For 8 crystals of three elements, we calculated the formation energy and shear modulus with MACE-MPA-0, using MACE, and gathered the results in the table. The average atomic mass comes from the chemical formula rather than from the calculations.

| crystal | structure | formation energy (eV/atom) | shear modulus (GPa) | mean atomic mass (u) |
|---|---|---|---|---|
| InPbSe2 | P4/mmm | -0.49 | 18.2 | 119.99 |
| Li6SbAs | Amm2 | -0.66 | 27.9 | 29.79 |
| Cd2SeS | R-3m | -0.49 | 28.1 | 83.96 |
| Ga2PN | P-4m2 | -0.23 | 35.6 | 46.11 |
| Cr3Fe3Sn2 | P-6m2 | 0.20 | 52.7 | 70.12 |
| LuScO3 | R3 | -3.75 | 81.2 | 53.58 |
| CoRh7Ru6 | P3m1 | 0.04 | 158.1 | 98.98 |
| Ta5CrC6 | Cmmm | -0.52 | 195.7 | 85.73 |

Of all the crystals here, Ta5CrC6 has the highest shear modulus (195.7 GPa) and InPbSe2 the lowest (18.2 GPa). Whatever the mean atomic mass, the shear modulus seems to go its own way in this table.